This table covers 8 crystals of space group F-43m that contain germanium. Their net spin moment per atom and Fermi velocity were calculated with PBEsol using Quantum ESPRESSO.

<table>
<tr><th>crystal</th><th>net moment per atom (μB)</th><th>mean Fermi velocity (×10⁵ m/s)</th></tr>
<tr><td>MnAgPtGe</td><td>1.03</td><td>5.783</td></tr>
<tr><td>Mn2IrGe</td><td>0.75</td><td>2.076</td></tr>
<tr><td>MnFeAgGe</td><td>1.30</td><td>4.389</td></tr>
<tr><td>MnCoAgGe</td><td>1.04</td><td>3.478</td></tr>
<tr><td>BeCoNiGe</td><td>0.18</td><td>3.783</td></tr>
<tr><td>Fe2CoGe</td><td>1.26</td><td>3.573</td></tr>
<tr><td>MnNiAgGe</td><td>1.01</td><td>4.700</td></tr>
<tr><td>MnNiRhGe</td><td>1.03</td><td>3.551</td></tr>
</table>

Between BeCoNiGe, at 0.18 μB, and MnFeAgGe, at 1.30 μB, lie all other net spin moments per atom of the table. The net spin moment per atom gives little guide to the Fermi velocity here. MnAgPtGe and MnCoAgGe have nearly the same net spin moment per atom, 1.03 μB and 1.04 μB, but clearly different Fermi velocities, 5.783 ×10⁵ m/s and 3.478 ×10⁵ m/s. The 3 crystals that contain nickel have a mean net spin moment per atom of 0.74 μB. The others average 1.08 μB.